For 8 crystals that contain palladium I calculated the longitudinal speed of sound, density of states near the Fermi level and Drude plasma energy with r2SCAN, using the unnamed plane-wave code. The results are in the table below.

| crystal | structure | longitudinal speed of sound (km/s) | DOS within 0.2 eV of the Fermi level (states/eV per atom) | Drude plasma energy (eV) |
|---|---|---|---|---|
| Pd3Mo | I4/mmm | 5.542 | 0.71 | 4.829 |
| BePd | CsCl type | 5.684 | 0.39 | 7.268 |
| AgPdSnSb | P3m1 | 3.572 | 0.38 | 6.231 |
| HfPdRuSi2 | I-4m2 | 5.775 | 0.38 | 4.971 |
| SrPdGe3 | I4mm | 4.337 | 0.36 | 5.246 |
| CuPdSn2 | P-3m1 | 4.128 | 0.32 | 7.404 |
| PdW2B2 | Immm | 5.797 | 0.29 | 3.586 |
| Au3Pd | Cu3Au type | 3.295 | 0.29 | 7.302 |

I see a general tendency for a higher longitudinal speed of sound to go with a lower Drude plasma energy. One case against the trend: for BePd the longitudinal speed of sound is 5.684 km/s and the Drude plasma energy is 7.268 eV, for SrPdGe3 the longitudinal speed of sound is 4.337 km/s and the Drude plasma energy is 5.246 eV. The higher longitudinal speed of sound here comes with the higher Drude plasma energy.

The highest longitudinal speed of sound in the table belongs to PdW2B2 (5.797 km/s), the lowest to Au3Pd (3.295 km/s). BePd and HfPdRuSi2 are close in longitudinal speed of sound, at 5.684 km/s and 5.775 km/s, yet their Drude plasma energies are 7.268 eV and 4.971 eV.